Below are volume per atom and density for 10 crystals of four elements. They come from calculations with rigid-ion Morse, carried out in LAMMPS 22 Jul 2025. The mean atomic mass is not a calculated result. It follows directly from the formula.

```
crystal      structure  volume per atom (Å³)  density (g/cm³)  mean atomic mass (u)
BaSr3Sn4O12      Im-3m                  13.6            6.511                 53.35
MgZnGe2O6       Pmc2_1                   9.3            5.883                 33.09
ZrSi2GeO8         Imm2                   9.8            4.907                 29.00
MgTi2CoO6           R3                  10.6            4.314                 27.50
Li2MgZrO4        I-4m2                   9.9            4.052                 24.18
MgZrAl2O6         Pmma                   9.7            4.567                 26.55
BaSrGe2O6        Fm-3m                  11.6            6.658                 46.62
Mg3CoSi2O8      Pmc2_1                  10.6            3.538                 22.57
CaLi2GeO4        I-42m                  11.0            3.583                 23.82
Mg2ZrTiO6       P4/mmm                  12.7            3.719                 28.37
```

Knowing the mean atomic mass of a crystal here says little about its volume per atom.